### Films with (11-20) faces that contain silicon: mean nearest-neighbour distance and surface energy

We start from a table of 8 films with (11-20) faces that contain silicon. The columns give the mean nearest-neighbour distance and surface energy, which were obtained from MACE-MPA-0 calculations run in MACE.

\begin{tabular}{lrrrr}
\hline
crystal & crystal structure & film & mean nearest-neighbour distance (Å) & surface energy (J/m²) \\
\hline
CoPtSi4(11-20) & R-3m & 7.8 Å & 2.328 & 1.35 \\
TiSiC2(11-20) & P3m1 & 6.4 Å & 1.882 & 1.85 \\
NbSi3C4(11-20) & P3m1 & 4.7 Å & 1.863 & 2.11 \\
TaSiC2(11-20) & P3m1 & 4.8 Å & 1.883 & 1.79 \\
Co2NiSi6(11-20) & P-3m1 & 5.7 Å & 2.297 & 1.47 \\
WSiN2(11-20) & P3m1 & 7.2 Å & 1.823 & 1.80 \\
Li2Si(11-20) & R-3m & 4.3 Å & 2.444 & 0.58 \\
Si3SnC4(11-20) & P3m1 & 4.8 Å & 1.861 & 1.89 \\
\hline
\end{tabular}

As a rule, a larger mean nearest-neighbour distance tends to come with a lower surface energy in this table, though not in every case. An exception appears with NbSi3C4(11-20) and WSiN2(11-20). Although NbSi3C4(11-20) has the larger mean nearest-neighbour distance (1.863 Å against 1.823 Å), its surface energy of 2.11 J/m² is higher than the 1.80 J/m² of WSiN2(11-20). The mean nearest-neighbour distance ranges from 1.823 Å for WSiN2(11-20) up to 2.444 Å for Li2Si(11-20).